The table below lists the density, volume per atom and minimum direct gap of 10 crystals of space group P6_3/mmc, which I calculated with rSCAN in GPAW. The mean atomic mass is taken from the formula, so it is not a calculated result like the rest of the table.

| crystal | density (g/cm³) | mean atomic mass (u) | volume per atom (Å³) | minimum direct gap (eV) |
|---|---|---|---|---|
| Ge | 5.280 | 73 | 22.841 | 0.26 |
| LuGaO3 | 8.076 | 59 | 12.035 | 3.13 |
| Na3Sb | 2.691 | 48 | 29.427 | 0.84 |
| GaInO3 | 6.649 | 47 | 11.616 | 2.33 |
| YGaO3 | 5.534 | 41 | 12.399 | 3.36 |
| Li3Sb | 2.978 | 36 | 19.879 | 2.27 |
| ScN | 3.680 | 29 | 13.303 | 1.55 |
| Si | 2.317 | 28 | 20.129 | 1.36 |
| AlN | 3.501 | 20 | 9.721 | 4.06 |
| C | 3.553 | 12 | 5.614 | 5.22 |

Where the minimum direct gap is larger, the volume per atom is mostly smaller. I would point to YGaO3 and GaInO3 as a case that goes against this. Although YGaO3 has the larger minimum direct gap (3.36 eV, compared with 2.33 eV), its volume per atom (12.399 Å³) is larger than that of GaInO3 (11.616 Å³).